Density and mean nearest-neighbour distance for a set of crystals that contain selenium

The density and mean nearest-neighbour distance listed here for 16 crystals that contain selenium are calculated values. We obtained them with PBEsol in VASP 6.6.1.

```
crystal	density (g/cm³)	mean nearest-neighbour distance (Å)
Sc2SeC (R3m)	3.640	2.235
BeCd2Se3 (P3m1)	5.362	2.429
NbV2WSe8 (Imm2)	6.683	2.431
Zn2Cd4SeS5 (P3m1)	4.847	2.440
NaNbSe3 (R3c)	4.878	2.518
HfSn3Se4S4 (R3m)	5.513	2.602
NaY3TeSeS3 (P-6)	2.926	2.618
ThSeO (P4/nmm)	9.711	2.625
Cd3HgSe4 (Cmmm)	7.757	2.707
TlMo3Se3 (P6_3/m)	7.900	2.709
Sc2Se3 (Pnma)	5.318	2.725
Ge5Te4Se (I4/mmm)	6.349	2.876
RbScSe2 (R-3m)	4.484	2.879
Sb2Te2Se (C2/m)	6.442	2.893
Sn3Se2S (Cmcm)	5.916	2.901
RbK3Na4Se4 (P-43m)	2.603	3.144
```

The density and the mean nearest-neighbour distance do not follow each other in any clear way here. RbK3Na4Se4 has the largest mean nearest-neighbour distance in the table, at 3.144 Å. The smallest mean nearest-neighbour distance belongs to Sc2SeC, at 2.235 Å.